For 17 crystals of space group Imm2 that contain silver, the formation energy, volume per atom and density given below were calculated with PBEsol in VASP. The column of mean atomic mass is fixed by the composition and does not depend on the calculations.

| crystal | mean atomic mass (u) | formation energy (eV/atom) | volume per atom (Å³) | density (g/cm³) |
|---|---|---|---|---|
| Cs3KAg4O4 | 77.8 | −0.8047 | 25.270 | 5.11 |
| La2AgSi2Pb | 108.2 | −0.4923 | 24.436 | 7.35 |
| InAgBi | 143.9 | 0.0924 | 24.003 | 9.95 |
| Ag5IBrCl3 | 85.3 | −0.3815 | 22.054 | 6.42 |
| Na2Li2AgBr2Cl3 | 43.4 | −1.4706 | 20.912 | 3.45 |
| In5Ag7 | 110.8 | −0.0187 | 19.062 | 9.65 |
| AgAu3Bi4O8 | 103.9 | −0.7903 | 17.614 | 9.80 |
| Ti2Cr2CuAgS8 | 44.8 | −0.8969 | 17.559 | 4.24 |
| InCuAg | 95.4 | 0.0294 | 16.464 | 9.62 |
| ZnAg3 | 97.2 | −0.0365 | 15.960 | 10.12 |
| CoAg3 | 95.6 | 0.3284 | 15.205 | 10.44 |
| In4AgAu3O8 | 80.4 | −1.0588 | 14.661 | 9.10 |
| Zn3Ag | 76.0 | −0.0500 | 14.603 | 8.64 |
| AlCu2Ag | 65.5 | −0.1132 | 13.427 | 8.10 |
| VNiAg | 72.5 | 0.1429 | 13.152 | 9.15 |
| CoCu3Ag | 71.5 | 0.2099 | 12.288 | 9.66 |
| Al4AgAu3O8 | 58.4 | −2.0064 | 11.040 | 8.79 |

The density ranges from 3.45 g/cm³ for Na2Li2AgBr2Cl3 to 10.44 g/cm³ for CoAg3. Crystals with a higher formation energy tend to have a higher density as well. Ag5IBrCl3 is an exception: its formation energy is higher than that of In4AgAu3O8 (−0.3815 eV/atom against −1.0588 eV/atom), yet its density is lower (6.42 g/cm³ against 9.10 g/cm³). Cs3KAg4O4 and AgAu3Bi4O8 have nearly the same formation energy, −0.8047 eV/atom and −0.7903 eV/atom, but clearly different values of density, 5.11 g/cm³ and 9.80 g/cm³.